We calculated the ionisation energy, electron affinity and band gap of 6 sheets that contain selenium with rev-vdW-DF2, using CP2K 2026.2. The table collects the results. Structure relaxation was done separately, with r2SCAN+D3(BJ).

```
crystal              form  ionisation energy (eV)  electron affinity (eV)  band gap (eV)
ZrHf3Se3S5   single layer                   6.146                   5.352           0.79
Ga3In3Se4S2      2 layers                   5.699                   4.508           1.19
MoSeS        single layer                   5.758                   4.206           1.55
GaInSeS          3 layers                   5.523                   4.150           1.37
WMoSe4           3 layers                   5.107                   4.034           1.07
WMo2Se6      single layer                   5.394                   3.902           1.49
```

The ionisation energy ranges from 5.107 eV for WMoSe4 up to 6.146 eV for ZrHf3Se3S5. Crystals with a higher ionisation energy mostly have a larger electron affinity too. MoSeS and Ga3In3Se4S2 go against this. MoSeS has the higher ionisation energy, 5.758 eV to 5.699 eV, while its electron affinity of 4.206 eV is smaller than the 4.508 eV of Ga3In3Se4S2. Split the table: 3 crystals contain molybdenum. Their mean ionisation energy is 5.420 eV, against 5.789 eV for the rest.